Computed change in volume per atom and density of states near the Fermi level of selected point defects in crystals that contain tantalum

This table lists the change in volume per atom and density of states near the Fermi level of 15 point defects in crystals that contain tantalum, calculated with PBE in VASP.

```
crystal     crystal structure                                             defect  change in volume (%)  DOS within 0.4 eV of the Fermi level (states/eV per atom)
Ta2Nb4C3                P-3m1                                             25% Mn                -2.583                                                        0.5
TaNbVN3                    R3                         Mo-doped, cell of 24 atoms                -0.767                                                        0.1
Ta                        bcc                                           6.25% Mo                -0.731                                                        1.3
Ta5Al2C3                 R-3m                                             25% Ge                -0.218                                                        0.3
TaNbCN                   Pmm2                                            12.5% O                 0.069                                                        0.5
Ba2HfTaO6              P4/mmm                                            8.33% N                 0.159                                                        0.1
TaNb3O8                  Cmmm                          N-doped, cell of 24 atoms                 0.179                                                        0.5
Ta3Cr3W2N4               P4mm                                            12.5% C                 0.362                                                        0.4
ScTaInC                 P-6m2                                             25% Pb                 0.454                                                        0.3
Ta2NbN3                   P-6                                           8.33% Zr                 0.476                                                        0.1
TaW2                     Fmmm  12.5% Nb, −1.2% biaxial strain in the (001) plane                 0.673                                                        0.6
Ta2W                   P4/mmm                         Hf-doped, cell of 24 atoms                 0.808                                                        0.9
TaNb5N6                   R32                                              5% Bi                 1.727                                                        0.1
TaNb                   P4/nmm                                             25% Hf                 2.538                                                        1.4
Ta4VC5                   R-3m                                              20% P                 8.981                                                        0.5
```

The density of states near the Fermi level does not follow the change in volume per atom in any evident way within this set. Within the table, the change in volume per atom is largest for Ta4VC5 with 20% P, at 8.981 %, and smallest for Ta2Nb4C3 with 25% Mn, at -2.583 %.